Below are volume per atom, minimum optical phonon frequency, elastic constant C33 and elastic constant C12 for 9 crystals of space group P6_3/mmc. All values come from PET-MAD-S 1.6 calculations run in UPET 0.3.1.

\begin{tabular}{lrrrr}
\hline
crystal & volume per atom (Å³) & min. optical phonon at Γ (cm⁻¹) & C33 (GPa) & C12 (GPa) \\
\hline
GaInO3 & 11.492 & 88 & 292.06 & 151.3 \\
ZrHfN2 & 11.928 & 86 & 411.59 & 106.3 \\
Ti3SiGe2 & 17.105 & 77 & 152.93 & 84.7 \\
NaCuSi & 20.468 & 59 & 39.44 & 84.7 \\
GaInS3 & 21.175 & -143 & 141.94 & 81.6 \\
Li2MgSn & 21.599 & 23 & 61.00 & 30.1 \\
GaInSe3 & 24.893 & -132 & 108.79 & 70.0 \\
CaInAs & 25.489 & 31 & 49.02 & 69.4 \\
BaZrTe3 & 34.763 & -46 & 64.30 & 34.5 \\
\hline
\end{tabular}

ZrHfN2 and NaCuSi mark the two ends of the range in elastic constant C33, with 411.59 GPa and 39.44 GPa. In general, the elastic constant C33 decreases as the volume per atom increases, though not in every case. The trend does not always hold. GaInSe3 has a larger volume per atom than NaCuSi (24.893 Å³ against 20.468 Å³), yet its elastic constant C33 is higher: 108.79 GPa compared with 39.44 GPa.

Any negative value among the phonon frequencies marks an imaginary mode, which indicates that the structure is not stable in this arrangement.